Table of formation energy, mean nearest-neighbour distance and elastic constant C33 for crystals of four elements

This table collects calculated formation energy, mean nearest-neighbour distance and elastic constant C33 for 9 crystals of four elements, obtained with PET-OMat-S in UPET 0.3.1.

| crystal | structure | formation energy (eV/atom) | mean nearest-neighbour distance (Å) | C33 (GPa) |
|---|---|---|---|---|
| Hf4Ti3C3N4 | I4mm | -1.43 | 2.172 | 548.72 |
| Al6NiPtRh4 | P4/mmm | -0.97 | 2.586 | 207.20 |
| Ce2FeRuSi2 | P-4m2 | -0.66 | 2.592 | 101.07 |
| La2CoCuSb4 | P-4m2 | -0.66 | 2.915 | 77.86 |
| Ca2Sn2Pb3Sb | P-4m2 | -0.35 | 3.429 | 47.22 |
| PtRuSiGe | P4mm | -0.34 | 2.502 | 257.27 |
| Ni2AuPtSi2 | P3m1 | -0.31 | 2.341 | 148.81 |
| ZnAlSbTe | R3m | -0.31 | 2.666 | 93.48 |
| HgPbSeS | P3m1 | -0.27 | 2.719 | 45.48 |

Of all entries, Hf4Ti3C3N4 has the highest elastic constant C33, 548.72 GPa, and HgPbSeS the lowest, 45.48 GPa. Most crystals with a higher elastic constant C33 show a smaller mean nearest-neighbour distance, although the pattern is not strict. Compare Al6NiPtRh4 and Ni2AuPtSi2: the elastic constant C33 is 207.20 GPa for Al6NiPtRh4 and 148.81 GPa for Ni2AuPtSi2, yet the mean nearest-neighbour distance of Al6NiPtRh4, 2.586 Å, is larger than that of Ni2AuPtSi2, 2.341 Å. For the 3 crystals that contain antimony, the mean elastic constant C33 comes to 72.85 GPa. The remaining crystals average 218.09 GPa.

Calculations like these do not tell whether every listed crystal can be made. Some have never been made and exist only on paper.